Below are 8 cadmium-doped crystals with their change in volume per atom and distance to the site's neighbours. Each value was calculated in the unnamed code with PBE.

| crystal | crystal structure | defect | change in volume (%) | mean distance to neighbours (Å) |
|---|---|---|---|---|
| GaIn3N4 | Cm | Cd-doped, +1.2% biaxial strain in the (001) plane, cell of 32 atoms | 1.056 | 2.25 |
| Al2Os | I4/mmm | Cd-doped, −1.6% biaxial strain in the (001) plane, cell of 48 atoms | 0.777 | 2.85 |
| Mg2AgPd | Cmmm | Cd-doped, +1.2% biaxial strain in the (110) plane, cell of 32 atoms | 0.388 | 3.10 |
| Tl6BiSb5 | P-4m2 | Cd-doped, cell of 24 atoms | -1.254 | 2.86 |
| AlGaIn2N4 | I-4 | Cd-doped, cell of 32 atoms | 2.284 | 2.22 |
| ScAuSn | half-Heusler | Cd-doped, cell of 48 atoms | 0.563 | 2.89 |
| AlAs | zinc blende | Cd-doped, cell of 54 atoms | 0.763 | 2.62 |
| Ni2AuSn | P4/mmm | Cd-doped, cell of 32 atoms | -0.194 | 2.81 |

The change in volume per atom is largest for Cd-doped AlGaIn2N4 and smallest for Cd-doped Tl6BiSb5. The values are 2.284 % and -1.254 %. In most cases, the distance to the site's neighbours is smaller where the change in volume per atom is larger. This is a tendency, not a rule.

Cd-doped Mg2AgPd is an exception. Its change in volume per atom is larger than that of Cd-doped Tl6BiSb5 (0.388 % against -1.254 %). Yet its distance to the site's neighbours is larger: 3.10 Å against 2.86 Å. Likewise, Cd-doped ScAuSn has a larger change in volume per atom than Cd-doped Ni2AuSn, 0.563 % against -0.194 %, but a larger distance to the site's neighbours, 2.89 Å against 2.81 Å. Of the crystals listed, 3 contain aluminium. On average their change in volume per atom is 1.275 %. The other crystals average 0.112 %.